## Crystals that contain molybdenum and their calculated density of states near the Fermi level and Fermi velocity

Here we collect 12 crystals that contain molybdenum together with their density of states near the Fermi level and Fermi velocity. Every value was calculated with SCAN, using GPAW. Before these calculations, the structures were relaxed with a different method, PBEsol.

```
crystal  structure  DOS within 0.2 eV of the Fermi level (states/eV per atom)  mean Fermi velocity (×10⁵ m/s)
AlIrMo2     P4/mmm                                                       0.52                           3.061
RuMoN2      P4/mmm                                                       0.90                           3.176
Ti2AlMo    Heusler                                                       0.64                           3.278
Ti2NiMo    Heusler                                                       0.46                           3.559
AlWMo         I4mm                                                       0.74                           3.765
TiNbMo2    Heusler                                                       1.08                           5.147
TiMoN2      P4/mmm                                                       0.55                           5.490
AlMoN2       P-3m1                                                       0.27                           6.745
NbMo3         P2/m                                                       0.47                           7.667
NbWMo         I4mm                                                       0.41                           8.379
W2Mo     CdI2 type                                                       0.45                           8.538
TaWMo         I4mm                                                       0.36                           8.650
```

Of all the crystals in the table, TaWMo has the highest Fermi velocity, 8.650 ×10⁵ m/s, and AlIrMo2 the lowest, 3.061 ×10⁵ m/s. The density of states near the Fermi level and the Fermi velocity tend to move in opposite directions: crystals with a higher density of states near the Fermi level usually have a lower Fermi velocity. TiNbMo2 and AlIrMo2 go against the tendency. Although the density of states near the Fermi level of TiNbMo2 is higher (1.08 states/eV per atom versus 0.52 states/eV per atom), its Fermi velocity is higher than that of AlIrMo2 (5.147 ×10⁵ m/s versus 3.061 ×10⁵ m/s). Compare also TiMoN2 with Ti2NiMo: with 0.55 states/eV per atom against 0.46 states/eV per atom, the density of states near the Fermi level of TiMoN2 is higher, and still the Fermi velocity of TiMoN2 is higher, at 5.490 ×10⁵ m/s against 3.559 ×10⁵ m/s for Ti2NiMo. The 4 crystals that contain tungsten have a mean Fermi velocity of 7.333 ×10⁵ m/s, the others one of 4.765 ×10⁵ m/s.